**Films that contain lithium and their calculated electron affinity and band gap**

What follows is a table of 6 films that contain lithium together with their electron affinity and band gap, each value calculated with LDA in Quantum ESPRESSO 7.5. A prior relaxation with PBE provided the crystal structures on which these calculations are based.

\begin{tabular}{lrrrr}
\hline
crystal & crystal structure & film & electron affinity (eV) & band gap (eV) \\
\hline
Li2CO3(001) & C2/c & 5.8 Å & 1.3 & 5.0 \\
LiCl(10-10) & wurtzite & 3.4 Å & 1.9 & 5.9 \\
Li4SeS(11-20) & R-3m & 4.2 Å & 2.3 & 3.1 \\
LiBeAs(100) & P4/nmm & 7.5 Å & 3.1 & 1.3 \\
LiNbO3(11-20) & R3c & 10.4 Å & 3.9 & 3.1 \\
LiBC5(010) & – & 12 Å, C at the surface & 5.2 & 0.2 \\
\hline
\end{tabular}

Of the crystals in the table, LiBC5(010) has the largest electron affinity, at 5.2 eV, and Li2CO3(001) the smallest electron affinity, at 1.3 eV. For most pairs of crystals in the table, the one whose electron affinity is larger has the smaller band gap. A counterexample appears with LiCl(10-10) and Li2CO3(001): with 1.9 eV against 1.3 eV, LiCl(10-10) has the larger electron affinity, and still its band gap is larger, at 5.9 eV compared with 5.0 eV.